## Summary of elastic constant C12, elastic constant C44 and band gap for crystals of space group P-43m

The table below gives the calculated elastic constant C12, elastic constant C44 and band gap of 9 crystals of space group P-43m, obtained with PBEsol in VASP. The mean atomic mass follows from the formula alone and needs no calculation.

```
crystal    C12 (GPa)  C44 (GPa)  mean atomic mass (u)  band gap (eV)
LiAlF4          43.8       29.8                 18.32          7.016
GaAl3N4        155.9      171.6                 25.84          3.311
Cs4TiSe4         7.5        5.3                 99.49          2.148
YGa3N4         132.7       72.0                 44.26          1.357
AlIn3P4         56.3       46.2                 61.92          1.193
NaSrIn3P4       37.6        9.0                 64.33          0.339
Zn3CdO4        122.8       48.9                 46.57          0.228
GaIn3As4        45.8       37.3                 89.23          0.000
Cu3SbTe4        39.8       23.2                102.85          0.000
```

GaAl3N4 has the highest elastic constant C44 in the table (171.6 GPa), and Cs4TiSe4 the lowest elastic constant C44 (5.3 GPa). Ranking the crystals by elastic constant C44 or by elastic constant C12 gives the same sequence. The 3 crystals that contain gallium have a mean elastic constant C44 of 93.6 GPa, against 27.1 GPa for the rest.